### Densities of states near the Fermi level of crystals that contain antimony

The table below lists the densities of states near the Fermi level of 18 crystals that contain antimony, calculated with LDA in FLEUR MaX-R8.1. The structures used here come from an earlier relaxation with PBEsol, a different method. Unlike the other columns, the mean atomic mass comes from the chemical formula, not from the calculations.

| crystal | structure | DOS within 0.2 eV of the Fermi level (states/eV per atom) | mean atomic mass (u) |
|---|---|---|---|
| HoSb | rock salt | 8.837 | 143.3 |
| ErNiSb | half-Heusler | 3.989 | 115.9 |
| Ti3Sb | Pm-3n | 1.658 | 66.3 |
| Co2SbP | P-6m2 | 0.662 | 67.7 |
| MnNi2Sb | Heusler | 0.558 | 73.5 |
| PbSb | WC type | 0.555 | 164.5 |
| Li3Sb | P4/mmm | 0.466 | 35.6 |
| SrMgCuSb2 | P3m1 | 0.446 | 83.8 |
| In2AuSb2 | P-1 | 0.402 | 134.0 |
| TiGaSb | Fdd2 | 0.390 | 79.8 |
| ZnNiSb | half-Heusler | 0.372 | 81.9 |
| Ag3Sb | P-6m2 | 0.344 | 111.3 |
| InAgAuSb | P3m1 | 0.338 | 135.4 |
| Ag3Sb | Pmm2 | 0.274 | 111.3 |
| Zn3SbN | Pm-3m | 0.259 | 66.4 |
| Ga3SbN4 | P-43m | 0.258 | 48.4 |
| GaSb2AsP2 | P3m1 | 0.213 | 75.0 |
| YSb | rock salt | 0.147 | 105.3 |

Sorting by mean atomic mass does not sort the crystals by density of states near the Fermi level in any clear way, so the two seem unrelated in this table.